The table below lists the minimum direct gap and surface energy of 14 films that contain indium, all calculated with r2SCAN in VASP.

| crystal | crystal structure | film | minimum direct gap (eV) | surface energy (J/m²) |
|---|---|---|---|---|
| ScInN2(11-20) | R-3m | 8.2 Å | 0.29 | 2.34 |
| InN(10-10) | wurtzite | 12.4 Å | 0.35 | 1.44 |
| Sc5InN6(100) | C2/m | 6.8 Å | 1.21 | 1.38 |
| GaInF6(11-20) | R-3 | 10.3 Å | 4.14 | 0.87 |
| MgHfIn2O6(11-20) | P-3m1 | 3.5 Å | 2.55 | 0.67 |
| AlInAsP(100) | Pmn2_1 | 4.1 Å | 2.21 | 0.63 |
| Ga2InAs3(010) | Cmc2_1 | 10.6 Å | 1.17 | 0.57 |
| Al2InSb3(100) | I-4m2 | 11.1 Å | 1.19 | 0.57 |
| InAgS2(110) | Pna2_1 | 10.6 Å | 1.13 | 0.53 |
| InAs(001) | Pa-3 | 11.1 Å | 0.62 | 0.46 |
| In5Sb2P3(11-20) | R3m | 4.3 Å | 1.91 | 0.42 |
| In3Sb2As(100) | I-4m2 | 4.5 Å | 1.12 | 0.40 |
| InSb(11-20) | wurtzite | 4.6 Å | 1.61 | 0.35 |
| InCl(100) | Cmcm | 4.3 Å | 2.90 | 0.12 |

Knowing the minimum direct gap of a crystal here tells us little about its surface energy. No crystal here has a surface energy above that of ScInN2(11-20), 2.34 J/m², and none falls below that of InCl(100), 0.12 J/m².